Computed static permittivity, mean nearest-neighbour distance, minimum optical phonon frequency and band gap for crystals that contain magnesium

Runs in VASP with LDA gave the static permittivity, mean nearest-neighbour distance, minimum optical phonon frequency and band gap of the 9 crystals that contain magnesium listed in the table.

```
crystal,structure,static relative permittivity,mean nearest-neighbour distance (Å),min. optical phonon at Γ (cm⁻¹),band gap (eV)
MgF2,Pa-3,9,1.986,117,7.114
CaMgSi2O6,C2/c,8,1.725,119,5.248
Mg5ZnO6,P-3m1,11,2.082,101,3.734
MgZnO2,R-3m,15,2.087,173,2.841
MgZn2S3,Imm2,8,2.317,86,2.467
Mg3Te2Se,P3m1,8,2.652,32,1.796
MgZnO2,P4/mmm,15,2.095,189,1.759
MgZnO2,R3m,7,1.950,76,1.514
MgZrInIr,F-43m,36,2.819,135,0.771
```

The highest static permittivity in the table was found for MgZrInIr, at 36. The lowest static permittivity was that of MgZnO2 (R3m), at 7. The table showed a tendency for the static permittivity to be higher in crystals whose minimum optical phonon frequency was higher. CaMgSi2O6 and Mg5ZnO6 were one exception. Although CaMgSi2O6 had the higher minimum optical phonon frequency (119 cm⁻¹, against 101 cm⁻¹ for Mg5ZnO6), its static permittivity of 8 was lower than the 11 of Mg5ZnO6.